For 6 crystals that contain gallium, the table gives the volume per atom and band gap as calculated with PW91 in VASP 6.6.1. Mean atomic masses are obtained from the formulas alone and are not results of the calculations.

```
crystal     structure  volume per atom (Å³)  band gap (eV)  mean atomic mass (u)
Sc2AlGaO6       P-6m2                10.977          3.025                    28
ScAlGa2N4          Pm                12.153          2.629                    33
CaAl2GaAs        P3m1                22.261          0.000                    48
GaCuSeS    I2_12_12_1                20.848          0.352                    61
GaAgSeS    I2_12_12_1                23.793          0.593                    72
GaAuSeS    I2_12_12_1                23.558          0.000                    94
```

- The crystals with a higher mean atomic mass mostly also have a larger volume per atom.
- Against this tendency, GaCuSeS has a higher mean atomic mass than CaAl2GaAs (61 u and 48 u) and still a smaller volume per atom (20.848 Å³ and 22.261 Å³).
- Among these crystals, GaAgSeS has the largest volume per atom, at 23.793 Å³, and Sc2AlGaO6 the smallest volume per atom, at 10.977 Å³.